### Crystals of space group Pm-3m that contain oxygen: shear modulus, density and volume per atom

This table holds calculated values of the shear modulus, density and volume per atom for 9 crystals of space group Pm-3m that contain oxygen. All calculations used PBE and were run in VASP.

```json
[
  {"crystal": "TiO", "shear modulus (GPa)": 49, "density (g/cm³)": 4.7, "volume per atom (Å³)": 11.34},
  {"crystal": "MgZn3O4", "shear modulus (GPa)": 74, "density (g/cm³)": 5.9, "volume per atom (Å³)": 10.07},
  {"crystal": "Ba4SeO3", "shear modulus (GPa)": 30, "density (g/cm³)": 5.3, "volume per atom (Å³)": 26.38},
  {"crystal": "Ca3ZnO4", "shear modulus (GPa)": 73, "density (g/cm³)": 3.9, "volume per atom (Å³)": 13.25},
  {"crystal": "Ba4Se3O", "shear modulus (GPa)": 23, "density (g/cm³)": 4.9, "volume per atom (Å³)": 33.91},
  {"crystal": "Ca3SnO", "shear modulus (GPa)": 46, "density (g/cm³)": 3.7, "volume per atom (Å³)": 22.80},
  {"crystal": "Zn3CdO4", "shear modulus (GPa)": 54, "density (g/cm³)": 6.9, "volume per atom (Å³)": 11.24},
  {"crystal": "Yb3SnO", "shear modulus (GPa)": 54, "density (g/cm³)": 10.1, "volume per atom (Å³)": 21.45},
  {"crystal": "Ce3ZrO8", "shear modulus (GPa)": 75, "density (g/cm³)": 6.8, "volume per atom (Å³)": 12.97}
]
```

At the top of the range in shear modulus sits Ce3ZrO8 with 75 GPa, and at the bottom Ba4Se3O with 23 GPa. In most cases, the crystal with the higher shear modulus has the smaller volume per atom. Compare Ca3ZnO4 and TiO: Ca3ZnO4 has a higher shear modulus, 73 GPa against 49 GPa, and still its volume per atom of 13.25 Å³ is larger than the 11.34 Å³ of TiO.